Using SIESTA 5.4.2 with WC, we computed the maximum zone-centre phonon frequency without LO shift, mean nearest-neighbour distance and density of 11 crystals of three elements. The results are listed in the table. The mean atomic mass in the table was not a result of the calculations but followed directly from the formula of each crystal.

| crystal | structure | max. phonon at Γ, no LO shift (cm⁻¹) | mean atomic mass (u) | mean nearest-neighbour distance (Å) | density (g/cm³) |
|---|---|---|---|---|---|
| CaTiO3 | cubic perovskite | 601.71 | 27 | 2.08 | 3.97 |
| Zr2N2O | I4/mmm | 763.30 | 45 | 2.04 | 4.25 |
| GaCuS2 | P3m1 | 391.36 | 49 | 2.29 | 4.84 |
| LaSc3B | Pm-3m | 424.84 | 57 | 2.60 | 4.25 |
| FeRuSe4 | P2/m | 308.81 | 79 | 2.38 | 7.48 |
| Cd2AsCl | R3m | 210.71 | 84 | 2.59 | 5.00 |
| TaTeF2 | P4/mmm | 550.06 | 87 | 2.18 | 6.61 |
| Sn2SeS | P4/mmm | 100.11 | 87 | 2.95 | 5.63 |
| Cs2BrF | Heusler | 114.67 | 91 | 3.45 | 4.80 |
| TiCoBi | half-Heusler | 229.45 | 105 | 2.58 | 9.86 |
| HgPb2Te3 | P-3m1 | 117.56 | 166 | 3.13 | 8.76 |

Crystals with a larger mean nearest-neighbour distance tended to have a lower maximum zone-centre phonon frequency without LO shift. This did not hold for LaSc3B and FeRuSe4. The mean nearest-neighbour distance of LaSc3B was larger, 2.60 Å against 2.38 Å, yet its maximum zone-centre phonon frequency without LO shift was higher, 424.84 cm⁻¹ against 308.81 cm⁻¹.